Values of volume per atom, formation energy and shear modulus in crystals of space group Cmmm

The volume per atom, formation energy and shear modulus in this table rest on calculations with r2SCAN in the unnamed plane-wave code and cover 10 crystals of space group Cmmm.

```
crystal      volume per atom (Å³)  formation energy (eV/atom)  shear modulus (GPa)
Ta3VC4                      10.64                     -0.6783               228.59
ThWB4                       11.37                     -0.5591               201.90
Sc4AlInN6                   11.16                     -1.5903               151.72
Al6Co2RhRu3                 12.66                     -0.7352               125.14
Al6CoRh2Ru3                 12.95                     -0.8546               124.61
W2MoO9                      14.91                     -2.1632               119.05
TiNb3O8                     11.46                     -2.8999               106.93
V2ZnAl5                     14.39                     -0.2748               103.48
Co2IrSn3                    17.73                     -0.0449                81.15
ZrTa                        20.08                      0.1888                32.57
```

The table shows a tendency for the shear modulus to be lower when the volume per atom is larger. Against the trend, the shear modulus of Al6CoRh2Ru3 is higher than that of TiNb3O8, 124.61 GPa against 106.93 GPa, although its volume per atom is larger, 12.95 Å³ against 11.46 Å³. A similar volume per atom does not mean a similar shear modulus: ThWB4 has 11.37 Å³ and 201.90 GPa, TiNb3O8 has 11.46 Å³ and 106.93 GPa.